Density of states near the Fermi level and Fermi velocity across crystals of the Cu3Au type, as calculated

The density of states near the Fermi level and Fermi velocity shown for these 16 crystals of the Cu3Au type are calculated values, obtained with WC in FLEUR MaX-R8.1. These calculations start from structures that had already been relaxed with r2SCAN.

| crystal | DOS within 0.2 eV of the Fermi level (states/eV per atom) | mean Fermi velocity (×10⁵ m/s) |
|---|---|---|
| Ag3W | 2.125 | 1.77 |
| Al3Pt | 0.437 | 6.78 |
| V3Pd | 1.662 | 2.69 |
| Ta3Rh | 1.148 | 3.74 |
| LuGa3 | 0.384 | 7.97 |
| V3Zn | 1.479 | 2.42 |
| YPt3 | 0.745 | 3.96 |
| YPd3 | 0.545 | 4.20 |
| Fe3Pt | 1.173 | 3.00 |
| MgAg3 | 0.292 | 11.97 |
| YGa3 | 0.411 | 7.58 |
| YAl3 | 0.316 | 7.88 |
| TaIr3 | 0.367 | 6.07 |
| PaIr3 | 0.480 | 6.23 |
| NbAg3 | 2.161 | 1.85 |
| PtRu3 | 1.017 | 6.03 |

Crystals with a higher density of states near the Fermi level tend to have a lower Fermi velocity. One pair that goes against it is Al3Pt and TaIr3. Although Al3Pt has the higher density of states near the Fermi level, 0.437 states/eV per atom compared with 0.367 states/eV per atom, its Fermi velocity of 6.78 ×10⁵ m/s is higher than the 6.07 ×10⁵ m/s of TaIr3. Of all the crystals listed, MgAg3 has the highest Fermi velocity (11.97 ×10⁵ m/s) and Ag3W the lowest Fermi velocity (1.77 ×10⁵ m/s).